Results on work function and density of states near the Fermi level for films that contain molybdenum

The table below lists work function and density of states near the Fermi level for 10 films that contain molybdenum, all calculated at the PW91 level with SIESTA 5.4.2. These results rest on structures relaxed earlier with PBEsol.

| crystal | crystal structure | film | work function (eV) | DOS within 0.2 eV of the Fermi level (states/eV per atom) |
|---|---|---|---|---|
| IrMo(11-20) | WC type | 5.5 Å | 4.2 | 1.1 |
| NbMoN2(11-20) | P-6m2 | 7.3 Å | 3.8 | 0.4 |
| W3Mo2(001) | C2/m | 10.0 Å | 3.5 | 0.7 |
| TiMo3N2(010) | Imm2 | 8.4 Å | 3.5 | 0.6 |
| FeMo2(11-20) | CdI2 type | 4.3 Å | 4.3 | 1.2 |
| HfMoN2(11-20) | P-6m2 | 5.4 Å | 3.2 | 0.2 |
| NbWMoSi6(100) | Fmm2 | 9.1 Å | 4.0 | 0.6 |
| MoB(001) | Cmcm | 7.7 Å | 4.1 | 0.7 |
| WMoSi3Ge(110) | P4mm | 6.8 Å | 4.2 | 0.7 |
| MoGe2(001) | Pnma | 12.8 Å | 3.7 | 0.4 |

For work function, the range runs from 3.2 eV for HfMoN2(11-20) up to 4.3 eV for FeMo2(11-20). Looking across the table, density of states near the Fermi level and work function tend to rise together, although the trend is not strict.

Against this trend, W3Mo2(001) has a higher density of states near the Fermi level than NbMoN2(11-20) (0.7 states/eV per atom and 0.4 states/eV per atom), but its work function of 3.5 eV is smaller than the 3.8 eV of NbMoN2(11-20). Taking the 3 crystals that contain nitrogen separately, their mean work function is 3.5 eV, and that of the others 4.0 eV.